A look at maximum atomic spin moment, distance to the site's neighbours and change in volume per atom across point defects in crystals that contain sulfur

Here are 11 point defects in crystals that contain sulfur, and for each one we've got the maximum atomic spin moment, distance to the site's neighbours and change in volume per atom, computed with rev-vdW-DF2 using VASP 6.6.1.

\begin{tabular}{lrrrrr}
\hline
crystal & crystal structure & defect & max. spin moment of an atom (μB) & mean distance to neighbours (Å) & change in volume (\%) \\
\hline
TiMoTe2S2 & P-6m2 & In-doped, cell of 24 atoms & 0.18 & 2.9763 & 4.127 \\
Ge4Se3S & Pm & 6.25\% Ga & 0.19 & 2.5268 & -0.760 \\
VMo3SeS7 & P3m1 & 11.1\% Cr & 0.65 & 2.3291 & -0.876 \\
VWSe2S2 & P3m1 & P-doped, cell of 24 atoms & 0.70 & 2.4206 & -0.642 \\
HfVS4 & P-3m1 & Nb-doped, cell of 24 atoms & 1.23 & 2.4760 & 1.901 \\
WSeS & P-6m2 & Fe-doped, cell of 24 atoms & 1.77 & 2.3637 & -0.533 \\
CrGaS2Br2 & Pmm2 & 25\% Hg & 2.75 & 2.7376 & 3.166 \\
FePS3 & C2/m & 16.7\% Cl & 3.06 & 2.0934 & 3.628 \\
Ga2In2Se3S & P3m1 & Mn-doped, cell of 32 atoms & 3.80 & 2.4257 & -1.409 \\
MnPS3 & C2/m & Co-doped, cell of 30 atoms & 4.14 & 2.4791 & -1.759 \\
MnBi2Te2S2 & R3m & 12.5\% Sn & 4.14 & 2.9468 & -0.772 \\
\hline
\end{tabular}

There's no obvious trend connecting distance to the site's neighbours with change in volume per atom in these data.